## On the mean nearest-neighbour distance and formation energy of crystals of space group Imm2 that contain phosphorus

Calculations with UPET at the PET-OMAD-S level furnish the mean nearest-neighbour distance and formation energy of the 10 crystals of space group Imm2 that contain phosphorus collected in the following table. It should be borne in mind that the mean atomic mass follows from the formula rather than from the calculations.

| crystal | mean nearest-neighbour distance (Å) | formation energy (eV/atom) | mean atomic mass (u) |
|---|---|---|---|
| Al3As2P | 2.400 | -0.475 | 43.63 |
| Al3SbAsP | 2.464 | -0.335 | 51.43 |
| Al5P4N | 2.185 | -0.629 | 27.28 |
| NbVAsP | 2.441 | -0.829 | 62.44 |
| BaSrLi2P2 | 2.760 | -0.955 | 50.13 |
| Ga3SbAsP | 2.453 | -0.242 | 72.80 |
| In3SbAsP | 2.637 | -0.132 | 95.35 |
| Al2GaAsP2 | 2.376 | -0.470 | 43.43 |
| B3SbAsP | 2.061 | 0.045 | 43.35 |
| Al2GaAs2P | 2.397 | -0.423 | 50.75 |

The mean nearest-neighbour distance ranges from 2.061 Å for B3SbAsP to 2.760 Å for BaSrLi2P2. In most cases, the crystal with the higher mean atomic mass of a given pair is also the one with the larger mean nearest-neighbour distance.

Compare NbVAsP with BaSrLi2P2. With 62.44 u against 50.13 u, NbVAsP has a higher mean atomic mass, yet its mean nearest-neighbour distance of 2.441 Å is smaller than the 2.760 Å of BaSrLi2P2. Replacing one element by the one below it in the same group does not change the mean nearest-neighbour distance in a consistent direction, as the series B3SbAsP 2.061 Å, Al3SbAsP 2.464 Å, Ga3SbAsP 2.453 Å, In3SbAsP 2.637 Å shows.